## Results for crystals that contain hafnium: minimum direct gaps

For 6 crystals that contain hafnium, the table shows the minimum direct gaps. These were obtained from LDA calculations in GPAW 26.7.0. The structures used here come from an earlier relaxation with PBE+D3(BJ). The column with the mean atomic mass is not a computed result. It is derived from the formula.

```
crystal,structure,minimum direct gap (eV),mean atomic mass (u)
Hf3Se2S4,Cm,0.796,91.3
HfPtS4,P2/m,0.797,83.6
HfSe2,CdI2 type,1.272,112.1
HfSnSeS3,P3m1,1.334,78.7
HfS2,CdI2 type,1.635,80.9
HfO2,CdI2 type,4.695,70.2
```

- Crystals with a higher mean atomic mass mostly have a smaller minimum direct gap. There are exceptions.
- Compare HfSe2 with Hf3Se2S4. The mean atomic mass is higher for HfSe2 (112.1 u) than for Hf3Se2S4 (91.3 u). Still, the minimum direct gap of HfSe2 is larger, at 1.272 eV against 0.796 eV.
- The minimum direct gap is largest for HfO2, with 4.695 eV. It is smallest for Hf3Se2S4, with 0.796 eV.